This memo covers 14 crystals of four elements. For each, effective hole mass and volume per atom were calculated with r2SCAN, using VASP.

| crystal | structure | hole mass (mₑ) | volume per atom (Å³) |
|---|---|---|---|
| ZrSi2GeO8 | Imm2 | 1.61 | 9.491 |
| Cd4Te2SeS | P-42m | 0.23 | 31.012 |
| AlIn4As3P2 | Cm | 0.15 | 26.120 |
| CsSnBr2Cl | P4/mmm | 0.07 | 37.984 |
| Al4Ga2AsP5 | Cm | 0.33 | 20.789 |
| Pb4TeSeS2 | P2/m | 0.14 | 29.332 |
| MgSc4ZnSe8 | F-43m | 0.40 | 24.384 |
| Sr2HfPbO6 | Fm-3m | 1.26 | 14.454 |
| Mg3Zn2Cd3O8 | Pmm2 | 2.14 | 10.929 |
| LaScB2Se6 | R-3 | 0.56 | 25.526 |
| Sc3Ge2N3O4 | I-4m2 | 1.13 | 10.571 |
| NaLiTa2S6 | Amm2 | 1.14 | 30.214 |
| In2CdSe3S | P1 | 0.37 | 28.595 |
| Li2AlGaSe4 | Pc | 0.55 | 23.221 |

CsSnBr2Cl has the largest volume per atom in the table, at 37.984 Å³. ZrSi2GeO8 has the smallest, at 9.491 Å³. Crystals with a larger effective hole mass mostly have a smaller volume per atom.

NaLiTa2S6 and Al4Ga2AsP5 do not fit. With 1.14 mₑ against 0.33 mₑ, NaLiTa2S6 has the larger effective hole mass. Its volume per atom, 30.214 Å³, is nonetheless larger than that of Al4Ga2AsP5, 20.789 Å³. Grouped by whether they contain oxygen: mean volume per atom is 11.361 Å³ for the 4 that do and 27.718 Å³ for those that do not.